## Crystals of space group P4/mmm: elastic constant C11, longitudinal speed of sound and elastic constant C33

This table reports calculated elastic constant C11, longitudinal speed of sound and elastic constant C33 for 11 crystals of space group P4/mmm. The calculations were made with PBEsol in VASP.

| crystal | C11 (GPa) | longitudinal speed of sound (km/s) | C33 (GPa) |
|---|---|---|---|
| BaSrBiCl | 48.62 | 3.08 | 80 |
| CsGeI2F | 58.42 | 3.18 | 73 |
| InCu2Au | 189.06 | 3.91 | 147 |
| MgZn | 65.39 | 4.27 | 57 |
| Zn2AsH | 111.80 | 4.42 | 140 |
| K2AlF5 | 50.95 | 4.43 | 115 |
| VIr | 541.02 | 5.66 | 442 |
| NiPtRu2 | 459.16 | 5.81 | 420 |
| Lu2ScAlO6 | 343.68 | 6.59 | 398 |
| Mg2HfTiO6 | 294.45 | 7.65 | 371 |
| CsLiNb2O6 | 333.40 | 7.71 | 387 |

CsLiNb2O6 has the highest longitudinal speed of sound in the table, at 7.71 km/s, while BaSrBiCl has the lowest, at 3.08 km/s. A higher longitudinal speed of sound usually goes together with a higher elastic constant C33 in this table. The tendency does not hold for Mg2HfTiO6 and VIr. The longitudinal speed of sound is 7.65 km/s for Mg2HfTiO6 and 5.66 km/s for VIr, so it is higher for Mg2HfTiO6, whereas the elastic constant C33 of Mg2HfTiO6 (371 GPa) is lower than that of VIr (442 GPa). Averaged over the 3 crystals that contain oxygen, the longitudinal speed of sound is 7.32 km/s. For the rest of the table, the mean is 4.34 km/s.